Data: change in volume per atom and distance to the site's neighbours of 12 point defects in crystals that contain germanium, each value calculated in GPAW with PBE.

```
crystal      crystal structure                      defect  change in volume (%)  mean distance to neighbours (Å)
Ge2Sn4Te5Se               P3m1  In-doped, cell of 36 atoms                -0.823                             3.20
Si6Ge5Sn                    Cm   O-doped, cell of 24 atoms                -0.807                             2.52
Si2Ge3Sn                  P3m1   P-doped, cell of 24 atoms                -0.780                             2.55
Ge                    P6_3/mmc                     3.12% P                 0.095                             2.48
Si3Ge5                    P3m1  Al-doped, cell of 32 atoms                 0.249                             2.46
Si5Ge                   Cmc2_1  Al-doped, cell of 36 atoms                 0.379                             2.47
Si7Ge3                      Cm  Al-doped, cell of 30 atoms                 0.418                             2.45
Si3Ge3SnC                   Cm  Bi-doped, cell of 32 atoms                 1.054                             2.47
CoGe                     P2_13                    12.5% Cu                 1.934                             2.67
YNbBe2SiGe                P3m1                      25% Sb                 2.869                             2.34
GeO2                  P4_2/mnm   F-doped, cell of 24 atoms                 3.628                             2.10
TiSi2GeN4O2                 P1                      25% Cl                 7.356                             2.32
```

Crystals with a larger change in volume per atom mostly have a smaller distance to the site's neighbours. Compare CoGe with 12.5% Cu with Al-doped Si3Ge5: the change in volume per atom is 1.934 % and 0.249 %, so CoGe with 12.5% Cu has the larger change in volume per atom. The distance to the site's neighbours of CoGe with 12.5% Cu (2.67 Å) is nevertheless larger than that of Al-doped Si3Ge5 (2.46 Å). The change in volume per atom is almost equal for In-doped Ge2Sn4Te5Se and O-doped Si6Ge5Sn, at -0.823 % and -0.807 %. Their distance to the site's neighbours differs clearly: 3.20 Å against 2.52 Å.